# Calculated lattice parameter a, band gap and formation energy of crystals of space group Fm-3m

We computed the lattice parameter a, band gap and formation energy of 9 crystals of space group Fm-3m at the PW91 level in SIESTA, and the table gathers the values.

```
crystal	a (Å)	band gap (eV)	formation energy (eV/atom)
Ba2ZrTiO6	8.2389	2.3	-3.4650
SrCaTi2O6	7.8113	1.8	-3.3882
Ca2TiSiO6	7.4921	2.4	-3.1347
Ba2HfPbO6	8.5683	1.6	-2.6133
TiCd2SiO6	7.4914	0.4	-2.0958
La2MnGa6	9.0613	0.0	-0.5513
Sr3In	8.5759	0.0	-0.2641
VW3	6.2896	0.0	-0.0917
V3W	6.1025	0.0	-0.0461
```

Splitting the table, we find a mean band gap of 1.7 eV for the 5 crystals that contain oxygen and of 0.0 eV for all others. Crystals with a higher formation energy mostly show a smaller band gap, although not every pair need follow this. Ca2TiSiO6 and Ba2ZrTiO6 run against this pattern. Ca2TiSiO6 has the higher formation energy (−3.1347 eV/atom vs. −3.4650 eV/atom), and still its band gap, 2.4 eV, is larger than the 2.3 eV found for Ba2ZrTiO6.